For 9 films that contain tantalum, the minimum direct gap, surface energy and mean nearest-neighbour distance were calculated with r2SCAN using the unnamed plane-wave code. The results are tabulated below.

```
crystal	crystal structure	film	minimum direct gap (eV)	surface energy (J/m²)	mean nearest-neighbour distance (Å)
LiTaO3(11-20)	R3c	7.8 Å	3.6	1.54	1.897
TaGaO4(010)	P2/c	16.7 Å	3.8	1.51	1.904
Sr2TaGaO6(100)	I4/m	11.1 Å	3.8	1.43	2.031
ScTaO4(010)	C2/c	5.4 Å	4.2	1.26	1.898
LaTaO4(010)	C2/c	11.4 Å	4.5	1.16	1.955
LuTaO4(010)	Pc	15.1 Å	4.2	1.09	1.967
SrTa2O6(11-20)	P-31m	10.6 Å	4.7	1.01	1.975
Ta2O5(100)	Cmmm	7.7 Å	3.7	0.75	1.893
LaTaSiGeO8(100)	I-4m2	10.4 Å	3.1	0.69	1.774
```

A larger minimum direct gap tended to go with a larger mean nearest-neighbour distance. An exception appeared between LaTaO4(010) and Sr2TaGaO6(100). The minimum direct gap was 4.5 eV for LaTaO4(010) and 3.8 eV for Sr2TaGaO6(100), but the mean nearest-neighbour distance was 1.955 Å and 2.031 Å, so the mean nearest-neighbour distance of LaTaO4(010) was smaller. Of all entries, Sr2TaGaO6(100) gave the largest mean nearest-neighbour distance (2.031 Å) and LaTaSiGeO8(100) the smallest (1.774 Å).